I ran RPBE+D3 calculations in GPAW 26.7.0 for 16 crystals of three elements, and the table collects the resulting mean nearest-neighbour distance and density. The mean atomic mass in the table is not a calculated result. It follows directly from the formula.

```
crystal	mean nearest-neighbour distance (Å)	mean atomic mass (u)	density (g/cm³)
GaAlAs2 (P-4m2)	2.47	61.6	4.37
B4SbN3 (P-6m2)	1.73	25.9	3.25
GaInO3 (R32)	2.06	46.5	6.61
Hg2SeS (P-4m2)	2.61	128.1	7.53
Cd4TeS3 (P-43m)	2.60	84.2	5.06
MgHgI4 (P-4m2)	2.82	122.1	4.80
Li2LaIn (Heusler)	3.10	66.9	4.83
NaClO4 (Cmcm)	1.64	20.4	2.36
GaInS2 (P6_3mc)	2.46	62.2	4.19
B4AsN3 (P-6m2)	1.63	20.0	2.84
Li2LaSn (Heusler)	3.04	67.9	5.20
Ga4As3N (P-43m)	2.24	64.7	5.31
Cd4Te3S (P-43m)	2.68	108.1	5.50
Al2SbAs (P-4m2)	2.55	62.7	3.95
Ga4SbAs3 (P-43m)	2.52	78.2	5.18
ZnHg2Te3 (C2)	2.70	141.6	7.74
```

At the top end of the density column sits ZnHg2Te3 with 7.74 g/cm³. At the bottom end sits NaClO4 with 2.36 g/cm³. The mean atomic mass and the density broadly move together here. A higher mean atomic mass usually means a higher density, though not in every case. MgHgI4 and GaInO3 are a case where the trend breaks. Although MgHgI4 has the higher mean atomic mass, at 122.1 u versus 46.5 u, its density is lower, at 4.80 g/cm³ versus 6.61 g/cm³. MgHgI4 ends up less dense even though its atoms weigh more on average. They are simply spread out more, with a volume per atom of 42.21 Å³ against 11.68 Å³ for GaInO3. Because density is mean atomic mass over volume per atom, this is enough to put MgHgI4 below GaInO3. The 3 crystals that contain mercury have a mean density of 6.69 g/cm³, while the rest average 4.51 g/cm³.